## Computed mean nearest-neighbour distance and density of states near the Fermi level of selected crystals that contain tin

Below are the mean nearest-neighbour distance and density of states near the Fermi level of 10 crystals that contain tin. None of these values is measured: each was calculated with PBEsol, using GPAW 26.7.0.

```
crystal      structure  mean nearest-neighbour distance (Å)  DOS within 0.2 eV of the Fermi level (states/eV per atom)
AlSn              P3m1                                2.916                                                        0.5
MgAgAuSn         F-43m                                2.910                                                        0.3
MgAgSn    half-Heusler                                2.787                                                        0.3
PdSn              Pnma                                2.656                                                        0.2
Zn3CuSn2          Pmm2                                2.575                                                        0.3
Ge5Sn3            P3m1                                2.572                                                        0.2
Cu5Sn            P-6m2                                2.550                                                        0.3
Co3SiSn3            Cm                                2.398                                                        0.6
TaSiSnC         Pmn2_1                                2.200                                                        0.5
GeSn2C5           Pmm2                                1.786                                                        0.2
```

No clear trend links the density of states near the Fermi level to the mean nearest-neighbour distance in these results. The mean nearest-neighbour distance ranges from 1.786 Å for GeSn2C5 to 2.916 Å for AlSn.